We calculated the bulk modulus, shear modulus and mean nearest-neighbour distance of 8 elemental crystals. The method was PBE+D3(BJ), and the program was CP2K.

| crystal | structure | bulk modulus (GPa) | shear modulus (GPa) | mean nearest-neighbour distance (Å) |
|---|---|---|---|---|
| Na | bcc | 9 | 3 | 3.5625 |
| Te | C2/m | 45 | 10 | 3.1671 |
| Se | P3_221 | 29 | 21 | 2.4628 |
| Se | P3_121 | 29 | 21 | 2.4672 |
| Sn | diamond | 37 | 22 | 2.8590 |
| Te | P3_121 | 37 | 24 | 2.9512 |
| Ge | diamond | 61 | 46 | 2.4722 |
| C | diamond | 441 | 535 | 1.5417 |

In this table, bulk modulus and shear modulus mostly rise together. A few crystals may depart from this. An example against the trend is Te (C2/m). Its bulk modulus of 45 GPa exceeds the 29 GPa of Se (P3_221). Its shear modulus of 10 GPa is nonetheless lower than that of Se (P3_221), which is 21 GPa.